### Calculated density of states near the Fermi level and work function: films that contain silicon

Here 12 films that contain silicon are listed with density of states near the Fermi level and work function. These values were calculated in the unnamed code with r2SCAN. Relaxation of the structures was done separately, with PBE.

| crystal | crystal structure | film | DOS within 0.2 eV of the Fermi level (states/eV per atom) | work function (eV) |
|---|---|---|---|---|
| HfSi(100) | Pnma | 3.4 Å | 0.7 | 3.1 |
| Zr3VRu3Si2(10-10) | P-62m | 5.7 Å | 1.0 | 3.6 |
| ZrTiSi2(100) | Pmn2_1 | 7.5 Å | 0.5 | 3.7 |
| Ni2SiGe(010) | Pmc2_1 | 17.2 Å | 0.4 | 4.4 |
| Ta3SiGe5(001) | C2 | 6.8 Å | 0.6 | 4.4 |
| Si3GeC2(100) | I-4m2 | 6.6 Å | 0.2 | 4.5 |
| NiPdSiGe(100) | Pmn2_1 | 5.0 Å | 0.4 | 4.5 |
| VSiGe(110) | F222 | 6.1 Å | 0.5 | 4.6 |
| NiPdSi(10-10) | P-62m | 5.3 Å | 0.4 | 4.7 |
| Pd4Pt2Si2Ge(110) | Amm2 | 6.9 Å | 0.3 | 4.7 |
| CoPtSi4(11-20) | R-3m | 3.9 Å | 0.4 | 4.8 |
| Si5C3(11-20) | R3m | 6.4 Å | 0.2 | 4.9 |

The density of states near the Fermi level and the work function tend to move in opposite directions in this table. The tendency fails for CoPtSi4(11-20) and Si3GeC2(100). The density of states near the Fermi level is 0.4 states/eV per atom for CoPtSi4(11-20) and 0.2 states/eV per atom for Si3GeC2(100). The work function is 4.8 eV for CoPtSi4(11-20) and 4.5 eV for Si3GeC2(100), so that of CoPtSi4(11-20) is larger. The work function is largest for Si5C3(11-20) (4.9 eV). It is smallest for HfSi(100) (3.1 eV).